**Mean nearest-neighbour distance, density of states near the Fermi level, basal-plane Drude plasma energy and c-axis product of resistivity and mean free path across crystals of space group I4/m**

The following table gathers the mean nearest-neighbour distance, density of states near the Fermi level, basal-plane Drude plasma energy and c-axis product of resistivity and mean free path of 6 crystals of space group I4/m. All values come from calculations with r2SCAN, carried out in the unnamed code.

| crystal | mean nearest-neighbour distance (Å) | DOS within 0.2 eV of the Fermi level (states/eV per atom) | basal-plane Drude plasma energy (eV) | c-axis product of resistivity and mean free path (×10⁻¹⁶ Ω m²) |
|---|---|---|---|---|
| Al4Cu | 2.72 | 0.336 | 9.6 | 5.899 |
| Al4Ag | 2.82 | 0.327 | 9.1 | 6.406 |
| Ni4Mo | 2.51 | 0.984 | 2.9 | 8.826 |
| Al4Co | 2.64 | 0.414 | 4.2 | 9.835 |
| Cu4Mo | 2.49 | 0.786 | 2.9 | 11.393 |
| Pt4Mo | 2.74 | 0.875 | 4.1 | 12.428 |

On the whole, crystals with a larger mean nearest-neighbour distance also tend to have a higher basal-plane Drude plasma energy, although the trend is not without exceptions. Al4Ag is one case that doesn't fit. Its mean nearest-neighbour distance of 2.82 Å is larger than the 2.72 Å of Al4Cu. Its basal-plane Drude plasma energy of 9.1 eV is lower than the 9.6 eV of Al4Cu. The mean nearest-neighbour distance is largest for Al4Ag, where it reaches 2.82 Å, and smallest for Cu4Mo, where it comes to 2.49 Å.